# Minimum direct gaps of crystals that contain nitrogen from calculation

The minimum direct gaps shown in the table for 8 crystals that contain nitrogen are not measured but computed, using WC as implemented in FLEUR MaX-R8.1. It should be kept in mind that the geometries come from a prior relaxation with HSE06. The mean atomic mass given in the table is not a result of the calculations but follows directly from the chemical formula.

| crystal | mean atomic mass (u) | minimum direct gap (eV) |
|---|---|---|
| AlGaIn2N4 (Cmmm) | 47.8 | 0.7 |
| GaBN2 (R3m) | 27.1 | 3.4 |
| BePbN2 (I-42d) | 61.1 | 0.3 |
| ScBN2 (R3m) | 20.9 | 2.6 |
| AlN (rock salt) | 20.5 | 5.8 |
| YAlIn2N4 (Cmmm) | 50.2 | 0.5 |
| InBN2 (R3m) | 38.4 | 0.9 |
| BeGeN2 (I-42d) | 27.4 | 3.2 |

The two ends of the table in minimum direct gap are AlN, with 5.8 eV, and BePbN2, with 0.3 eV, the former having the largest minimum direct gap and the latter the smallest minimum direct gap. If we order the crystals by mean atomic mass, we see that those with a higher mean atomic mass mostly have a smaller minimum direct gap, though not in every case. Compare GaBN2 with ScBN2: GaBN2 has the higher mean atomic mass, 27.1 u against 20.9 u, while its minimum direct gap of 3.4 eV is larger than the 2.6 eV of ScBN2. ScBN2 and AlN have nearly the same mean atomic mass, 20.9 u and 20.5 u, yet their minimum direct gap differs clearly, at 2.6 eV and 5.8 eV respectively. Averaged over the 3 crystals that contain indium, the minimum direct gap comes to 0.7 eV. The remaining crystals give a mean of 3.1 eV.